**The calculated density and mean nearest-neighbour distance of a set of crystals of space group P4/mmm**

Using PBEsol in VASP, we calculated the density and mean nearest-neighbour distance of 14 crystals of space group P4/mmm, and the results are collected in the table below.

| crystal | density (g/cm³) | mean nearest-neighbour distance (Å) |
|---|---|---|
| Cu9Pt2Rh | 12.04 | 2.580 |
| CuPbBi2 | 11.24 | 3.058 |
| Cu3Pd | 10.08 | 2.580 |
| Mn6GeSnC2 | 8.29 | 2.048 |
| Al4Ni3Pt | 8.03 | 2.506 |
| Gd2TiAlO6 | 7.41 | 2.029 |
| BaNb2SnO6 | 6.71 | 2.187 |
| In2SbP | 6.57 | 2.881 |
| Sr2RuSnO6 | 6.44 | 2.143 |
| ZrHfS4 | 5.64 | 2.664 |
| Co2PdRuSi8 | 5.52 | 2.327 |
| CaNiO2 | 4.87 | 2.017 |
| K2PtCl4 | 3.45 | 2.558 |
| Cs4LiFeBr8 | 3.45 | 2.772 |

Those 3 crystals that contain copper come out at 11.12 g/cm³ for the mean density, and the remaining crystals at 6.03 g/cm³. There is no obvious pattern linking the density to the mean nearest-neighbour distance in this set.